The work function and density of states near the Fermi level of 10 films with (001) faces that contain carbon follow, all computed in Quantum ESPRESSO with PBE. The geometries are those relaxed beforehand with PBEsol.

| crystal | crystal structure | film | work function (eV) | DOS within 0.2 eV of the Fermi level (states/eV per atom) |
|---|---|---|---|---|
| Ti3Nb2C5(001) | – | 11 Å, Nb at the surface | 3.480 | 0.226 |
| Ta2NbC3(001) | I4/mmm | 20.0 Å | 3.732 | 0.303 |
| Ti3V2C5(001) | – | 11 Å, V at the surface | 4.207 | 0.300 |
| Zr2Ti3C5(001) | – | 11 Å, Zr at the surface | 3.513 | 0.220 |
| Sr2AuC(001) | Cmcm | 12.5 Å | 2.901 | 0.880 |
| Hf2TiC3(001) | Immm | 19.1 Å | 3.412 | 0.242 |
| Ti7C2N5(001) | C2/m | 13.2 Å | 2.966 | 0.340 |
| Co2C(001) | Pnnm | 11.4 Å | 5.125 | 1.224 |
| TiC(001) | – | 11 Å, Ti at the surface | 4.564 | 0.158 |
| TaC(001) | rock salt | 11.1 Å | 3.593 | 0.329 |

The table shows no consistent connection between work function and density of states near the Fermi level. Crystals that contain titanium (6 in the table) average 0.248 states/eV per atom in density of states near the Fermi level, against 0.684 states/eV per atom for the others.